## Table of lattice parameter b, lattice parameter c and formation energy for crystals of space group P2/c that contain oxygen

This table contains calculated values of lattice parameter b, lattice parameter c and formation energy for 13 crystals of space group P2/c that contain oxygen. The calculations used SevenNet-0 and were carried out in SevenNet.

\begin{tabular}{lrrr}
\hline
crystal & b (Å) & c (Å) & formation energy (eV/atom) \\
\hline
TaAlO4 & 5.5014 & 4.9309 & -2.95 \\
YNbO4 & 5.5143 & 5.3771 & -3.13 \\
HfTiO4 & 5.5211 & 5.8080 & -3.32 \\
YTaO4 & 5.5690 & 5.3458 & -3.30 \\
NbGaO4 & 5.6604 & 5.0199 & -2.28 \\
ScTaO4 & 5.7540 & 5.1711 & -3.24 \\
LuTaO4 & 5.7687 & 5.2556 & -3.34 \\
ScNbO4 & 5.7742 & 5.1641 & -3.05 \\
TaInO4 & 5.8809 & 5.2236 & -2.39 \\
NbInO4 & 5.9040 & 5.2212 & -2.21 \\
HfTiO & 6.1004 & 5.3060 & -1.87 \\
TaAuO4 & 6.3273 & 5.1180 & -1.56 \\
Na3BiO4 & 6.7953 & 5.7513 & -1.41 \\
\hline
\end{tabular}

Crystals with a larger lattice parameter b mostly have a higher formation energy as well. LuTaO4 and TaAlO4 deviate from this tendency. LuTaO4 has the larger lattice parameter b of the two (5.7687 Å against 5.5014 Å), yet its formation energy is lower than that of TaAlO4 (−3.34 eV/atom against −2.95 eV/atom). ScNbO4 and NbGaO4 also run counter to the tendency. Of the two, ScNbO4 has the larger lattice parameter b (5.7742 Å versus 5.6604 Å), while its formation energy is lower (−3.05 eV/atom versus −2.28 eV/atom).